### Crystals that contain tin: density, density of states near the Fermi level and volume per atom

The table we put together listed the density, density of states near the Fermi level and volume per atom of 13 crystals that contain tin, all calculated with PBEsol in VASP.

```
crystal        structure  density (g/cm³)  DOS within 0.2 eV of the Fermi level (states/eV per atom)  volume per atom (Å³)
Nb3Sn           P6_3/mmc              9.0                                                        1.2                  18.4
SiSn                Iba2              5.1                                                        0.2                  24.1
NbSnC2             P-3m1              6.8                                                        0.2                  14.3
LiMgSn      half-Heusler              3.9                                                        0.4                  21.3
GeSn2C2              R3m              6.5                                                        0.2                  17.0
Pt6Si2Sn           P-62m             16.0                                                        0.2                  15.5
TiTaSn2O6          Fm-3m              7.5                                                        0.3                  12.5
Cr4AlSnC2          P-6m2              6.7                                                        0.9                  11.6
CaSn2Sb2           P-3m1              5.6                                                        0.6                  30.9
In2Au2SnSb         P-4m2              9.8                                                        0.4                  24.4
ScAuSn          P6_3/mmc              9.9                                                        0.8                  20.1
Ge4SnPb4C            R3m              7.3                                                        0.2                  28.3
Sc6SnB2Sb         P4/mmm              4.6                                                        0.4                  19.4
```

Looking down the density column, Pt6Si2Sn came out on top with 16.0 g/cm³, while LiMgSn was at the other end with 3.9 g/cm³. Here density did not follow volume per atom in either direction in any clear way. We used the relation that density equals the mean atomic mass over the volume per atom. Taking mass in u and volume in Å³, a factor of 1.6605 converts the result to g/cm³.